### Calculated lattice parameter c and mean nearest-neighbour distance of crystals of space group I4_1/a that contain sulfur

The table lists the lattice parameter c and mean nearest-neighbour distance of 6 crystals of space group I4_1/a that contain sulfur, calculated with PBEsol in the unnamed code.

```
crystal    c (Å)  mean nearest-neighbour distance (Å)
HfGeS4   13.0377                                 2.32
LuNbS4   13.4267                                 2.37
LaNbS4   14.2470                                 2.39
CaWS4    14.8417                                 2.32
WPbS4    15.5072                                 2.32
BaWS4    16.1428                                 2.36
```

The lattice parameter c ranges from 13.0377 Å for HfGeS4 to 16.1428 Å for BaWS4. No clear relation between the lattice parameter c and the mean nearest-neighbour distance is apparent in this table. Grouping the table by whether the crystals contain tungsten gives a mean lattice parameter c of 15.4972 Å for those 3 crystals and 13.5705 Å for the others.